The table gives the densities of states near the Fermi level calculated for 7 crystals that contain gallium. The calculations were performed with VASP at the r2SCAN level. The structures used here were obtained from a preceding relaxation with PBEsol. The mean atomic mass in the table is not a result of the calculations but follows directly from the chemical formula.

```
crystal            mean atomic mass (u)  DOS within 0.2 eV of the Fermi level (states/eV per atom)
TaGaSi (P3_212)                   92.92                                                       0.35
YGaSn (P-62m)                     92.45                                                       0.37
GaIn2Se3 (P-3m1)                  89.38                                                       0.37
Al3GaSb4 (Pmm2)                   79.71                                                       0.59
Ti3Ga (I4/mmm)                    53.33                                                       0.80
Ga2PN (P4/mmm)                    46.11                                                       0.36
Al2GaAsN4 (I-42m)                 31.83                                                       0.07
```

The highest density of states near the Fermi level in the table is found for Ti3Ga (0.80 states/eV per atom), and the lowest for Al2GaAsN4 (0.07 states/eV per atom). No clear relation between the mean atomic mass and the density of states near the Fermi level is apparent in this table.